Computed minimum direct gap and effective hole mass for a set of crystals of two elements

The table below lists the minimum direct gap and effective hole mass of 6 crystals of two elements, calculated with LDA in GPAW with local orbitals. All structures were first relaxed using PBE+D3(BJ), and the present calculations were performed on these relaxed structures. The mean atomic mass is determined by the formula of each crystal and is therefore independent of the calculations.

```json
[
  {"crystal": "TeF4 (P2_12_12_1)", "mean atomic mass (u)": 40.72, "minimum direct gap (eV)": 3.74, "hole mass (mₑ)": 0.7},
  {"crystal": "HfS2 (CdI2 type)", "mean atomic mass (u)": 80.87, "minimum direct gap (eV)": 1.62, "hole mass (mₑ)": 0.7},
  {"crystal": "MoS2 (P6_3/mmc)", "mean atomic mass (u)": 53.36, "minimum direct gap (eV)": 1.69, "hole mass (mₑ)": 0.7},
  {"crystal": "As2S3 (P-1)", "mean atomic mass (u)": 49.20, "minimum direct gap (eV)": 1.67, "hole mass (mₑ)": 1.2},
  {"crystal": "SeF4 (P2_12_12_1)", "mean atomic mass (u)": 30.99, "minimum direct gap (eV)": 3.99, "hole mass (mₑ)": 1.5},
  {"crystal": "SF4 (P2_12_12_1)", "mean atomic mass (u)": 21.61, "minimum direct gap (eV)": 4.51, "hole mass (mₑ)": 3.8}
]
```

The data suggest an inverse tendency: where the mean atomic mass is higher, the minimum direct gap is usually smaller. An exception is MoS2. Its mean atomic mass (53.36 u) is higher than that of As2S3 (49.20 u), yet its minimum direct gap, 1.69 eV, is larger than the 1.67 eV of As2S3. The minimum direct gap ranges from 1.62 eV for HfS2 to 4.51 eV for SF4.